# Calculated maximum atomic spin moment, density of states near the Fermi level and work function for films that contain iron

This table gives computed maximum atomic spin moment, density of states near the Fermi level and work function for 15 films that contain iron. The calculations used optB88-vdW as implemented in SIESTA 5.4.2. Before computing these properties, we relaxed each structure with PBEsol.

| crystal | crystal structure | film | max. spin moment of an atom (μB) | DOS within 0.2 eV of the Fermi level (states/eV per atom) | work function (eV) |
|---|---|---|---|---|---|
| Mn2Fe3(010) | Fmmm | 7.8 Å | 2.50 | 1.37 | 4.7 |
| Mn3FeTe4(10-10) | P-3m1 | 3.5 Å | 3.81 | 0.77 | 4.6 |
| FeTe2(001) | Pnnm | 3.8 Å | 1.70 | 1.09 | 4.6 |
| Fe6GeSn(0001) | – | 8 Å, Ge at the surface | 2.53 | 0.75 | 4.5 |
| FeNi2(001) | P2/m | 6.0 Å | 2.87 | 1.02 | 4.9 |
| LaYFe2Si2(100) | – | 8 Å, Y at the surface | 1.42 | 0.80 | 3.1 |
| Fe2CoPd(001) | Cmcm | 8.1 Å | 3.04 | 0.88 | 4.6 |
| FeB(001) | Pnma | 7.9 Å | 1.81 | 0.64 | 4.8 |
| MnFeCo4(001) | – | 8 Å, Mn at the surface | 3.27 | 1.16 | 4.7 |
| FeCo4Ru(001) | – | 8 Å, Ru at the surface | 2.29 | 1.19 | 5.0 |
| ZrFe2Si2(100) | I4/mmm | 3.8 Å | 1.47 | 0.87 | 4.5 |
| Fe2NiPt(110) | Pmmm | 8.5 Å | 2.93 | 0.85 | 4.9 |
| Fe3Sn(0001) | – | 8 Å, Sn at the surface | 2.44 | 0.73 | 4.5 |
| FeNiPt2(110) | Pmmm | 4.3 Å | 3.21 | 1.20 | 5.2 |
| MnFeNiPd(110) | P4mm | 7.6 Å | 4.15 | 0.72 | 4.4 |

Knowing the maximum atomic spin moment of a crystal here does not indicate its work function in any clear way. The maximum atomic spin moment spans from 1.42 μB for LaYFe2Si2(100) to 4.15 μB for MnFeNiPd(110). The 4 crystals that contain manganese have a mean maximum atomic spin moment of 3.43 μB. The remaining crystals average 2.34 μB.